The following table contains calculated values of the density of states near the Fermi level and mean nearest-neighbour distance for 10 sheets that contain tellurium. The calculations were performed in VASP 6.6.1 with PBEsol.

\begin{tabular}{lrr}
\hline
crystal & DOS within 0.2 eV of the Fermi level (states/eV per atom) & mean nearest-neighbour distance (Å) \\
\hline
SbTe2 & 0.690 & 2.98 \\
HfPbTe2Se2 & 0.365 & 2.73 \\
TiMoTe2S2 & 0.860 & 2.49 \\
ZnAl2Te4 & 0.209 & 2.63 \\
HfNbTe2Se2 & 0.510 & 2.67 \\
VTeSe & 0.604 & 2.52 \\
TaWTeS3 & 0.491 & 2.46 \\
ZrTiTe2N & 0.375 & 2.47 \\
HfSnTe2S2 & 0.252 & 2.64 \\
WTeSe6 & 0.559 & 2.47 \\
\hline
\end{tabular}

At 2.98 Å, the mean nearest-neighbour distance of SbTe2 is the largest in this set. That of TaWTeS3, at 2.46 Å, is the smallest. The values of density of states near the Fermi level do not follow those of mean nearest-neighbour distance in any recognizable pattern here. Despite closely similar values of mean nearest-neighbour distance (2.49 Å for TiMoTe2S2, 2.47 Å for ZrTiTe2N), the density of states near the Fermi level is 0.860 states/eV per atom for TiMoTe2S2 and 0.375 states/eV per atom for ZrTiTe2N.